### Elastic constant C13, mean nearest-neighbour distance, density and shear modulus of crystals that contain barium

This table contains calculated values of elastic constant C13, mean nearest-neighbour distance, density and shear modulus for 8 crystals that contain barium. The calculations used MACE-MPA-0 and were carried out in MACE 0.3.16.

```
crystal              C13 (GPa)  mean nearest-neighbour distance (Å)  density (g/cm³)  shear modulus (GPa)
BaTiSO2 (P4/mmm)          47.6                               2.3017            5.045                61.90
Ba3Hf2PbO9 (P4/mmm)       74.1                               2.2825            8.058                78.57
Ba3ZrNb2O9 (P-3m1)       109.6                               2.2546            6.283                72.21
BaSrZn2Ge2 (P-6m2)        22.0                               2.8557            5.147                26.59
Ba3P (P6_3/mcm)            2.4                               3.1383            3.289                 3.20
Ba2Sr7 (P-3m1)             3.6                               4.1601            2.925                 4.24
Ba3HfSn2O9 (P4/mmm)       80.8                               2.2641            7.311                86.95
BaSr2Ta3O9 (P4/mmm)       97.0                               2.1988            8.120                71.88
```

Crystals with a higher shear modulus mostly have a higher elastic constant C13 as well. The tendency does not hold for Ba3Hf2PbO9 compared with BaSr2Ta3O9. Although the shear modulus of Ba3Hf2PbO9 is higher (78.57 GPa against 71.88 GPa), its elastic constant C13, 74.1 GPa, is lower than the 97.0 GPa of BaSr2Ta3O9. The largest value of shear modulus is found for Ba3HfSn2O9, the smallest for Ba3P. The two values are 86.95 GPa and 3.20 GPa. Averaged over the 5 crystals that contain oxygen, the shear modulus is 74.30 GPa. Averaged over the rest, it is 11.34 GPa.